We calculated the density and volume per atom of 19 crystals of space group Imm2 with PBEsol. The runs were done in VASP. The table below collects the results.

| crystal | density (g/cm³) | volume per atom (Å³) |
|---|---|---|
| VNiPt | 13.33 | 12.65 |
| ZrHfS | 8.67 | 19.27 |
| CdPb2TeSe2 | 7.99 | 28.13 |
| Au2SnSe3 | 7.81 | 26.58 |
| Nb4SiGe2Sn3 | 7.28 | 20.56 |
| HfGa2Cu2SnO8 | 7.12 | 11.53 |
| La2ZnSi2Pb | 7.06 | 23.77 |
| In2AuSb3 | 6.75 | 32.46 |
| Zn2PbTe2Se | 5.99 | 31.07 |
| HfSi2Ge2C | 5.93 | 18.29 |
| GaB2Sb2As | 5.86 | 19.35 |
| YScGaN3 | 5.77 | 11.79 |
| Zn5Te2Se2S | 5.38 | 23.85 |
| Zn7Se6S | 5.21 | 21.93 |
| AlGa4In2As7 | 5.19 | 24.24 |
| AlIn4Sb3P2 | 5.14 | 29.53 |
| ZrHfGa2P4F2 | 5.05 | 18.79 |
| Mg3Pb2SeS4 | 4.20 | 27.49 |
| Al3GaInP5 | 3.28 | 21.30 |

The volume per atom and the density show no clear relation in this table. The relation used is simple. Density equals the mean atomic mass divided by the volume per atom. In units of u and Å³, the result times 1.6605 is in g/cm³.